### Band gap and effective hole mass of crystals that contain titanium

Table of band gap and effective hole mass for 16 crystals that contain titanium. The calculations were done in SIESTA with WC. Mean atomic mass comes straight from the formula, not from the calculations.

| crystal | structure | band gap (eV) | hole mass (mₑ) | mean atomic mass (u) |
|---|---|---|---|---|
| HfTiPb2O6 | Amm2 | 2.583 | 0.482 | 73.68 |
| ZrTiPb2O6 | R3m | 2.494 | 0.543 | 64.95 |
| Ba2TiPbO6 | P4/mmm | 0.380 | 1.226 | 62.57 |
| Ba3Ti2PbO9 | Cmmm | 1.099 | 1.330 | 57.26 |
| BaSrHfTiO6 | Pmmm | 2.325 | 1.233 | 54.73 |
| Sr2TiPbO6 | Fm-3m | 1.618 | 1.189 | 52.63 |
| HfTi2SnO8 | Imm2 | 1.639 | 1.944 | 43.41 |
| Sr2TiO4 | I4/mmm | 1.967 | 1.422 | 41.01 |
| Ti3Se2O4 | C2 | 1.379 | 1.520 | 40.62 |
| BaCaTi2O6 | Amm2 | 1.990 | 1.252 | 36.91 |
| ZrTi2SnO8 | I-4 | 2.123 | 2.539 | 36.14 |
| Zr2TiGeO8 | I-4 | 3.129 | 1.964 | 35.91 |
| Ti3GeO8 | Immm | 1.246 | 1.997 | 28.69 |
| Ti2SiGeO8 | Immm | 1.057 | 1.652 | 27.04 |
| TiO2 | rutile | 1.796 | 2.620 | 26.62 |
| Mg2TiSiO6 | Cm | 2.092 | 3.374 | 22.06 |

The effective hole mass of Mg2TiSiO6 is largest in the table at 3.374 mₑ, while that of HfTiPb2O6 is smallest at 0.482 mₑ. There is a general tendency for a higher mean atomic mass to come with a smaller effective hole mass. Not every pair follows it. For HfTi2SnO8 the mean atomic mass is 43.41 u and for BaCaTi2O6 it is 36.91 u, but the effective hole mass of HfTi2SnO8 (1.944 mₑ) is larger than that of BaCaTi2O6 (1.252 mₑ). ZrTi2SnO8 also goes against the trend when compared with Ti2SiGeO8. It has the higher mean atomic mass, 36.14 u to 27.04 u, and still its effective hole mass of 2.539 mₑ is larger than the 1.652 mₑ found for Ti2SiGeO8. On average, the effective hole mass is 0.954 mₑ for the 5 crystals that contain lead and 1.956 mₑ for the others.